# Volume per atom, shear modulus, longitudinal speed of sound and Poisson's ratio for a set of crystals that contain yttrium

The following table summarises the volume per atom, shear modulus, longitudinal speed of sound and Poisson's ratio of 10 crystals that contain yttrium, each calculated with PET-OMAD-S as implemented in UPET 0.3.1.

| crystal | volume per atom (Å³) | shear modulus (GPa) | longitudinal speed of sound (km/s) | Poisson's ratio |
|---|---|---|---|---|
| Ca2YPC (P4/mmm) | 21.661 | 56.5 | 6.505 | 0.15 |
| YMg2B6 (R-3m) | 10.407 | 125.9 | 9.481 | 0.18 |
| YMg2AsC (P4mm) | 18.128 | 52.4 | 5.936 | 0.22 |
| YSc3Ni4Bi4 (P-43m) | 20.107 | 56.3 | 4.357 | 0.25 |
| CsYS2 (R-3m) | 27.880 | 26.4 | 4.324 | 0.25 |
| Y2PS (P4/mmm) | 21.172 | 52.8 | 5.904 | 0.26 |
| YOs2Si2 (I4/mmm) | 16.403 | 78.2 | 4.971 | 0.29 |
| Y2SeS (P4/mmm) | 21.665 | 33.7 | 5.031 | 0.34 |
| Y2MgSe4 (spinel) | 27.420 | 18.7 | 4.169 | 0.34 |
| Y3PbS4 (Pm-3m) | 21.688 | 29.2 | 4.640 | 0.35 |

Of all entries, CsYS2 shows the largest volume per atom, at 27.880 Å³, while YMg2B6 shows the smallest volume per atom, at 10.407 Å³. In most cases, a larger volume per atom goes together with a lower shear modulus. Ca2YPC is an exception to this trend: its volume per atom is larger than that of YMg2AsC (21.661 Å³ against 18.128 Å³), yet its shear modulus is higher (56.5 GPa against 52.4 GPa). Not all of these crystals are necessarily possible to make. Calculations like these cannot settle that, and some are known only on paper.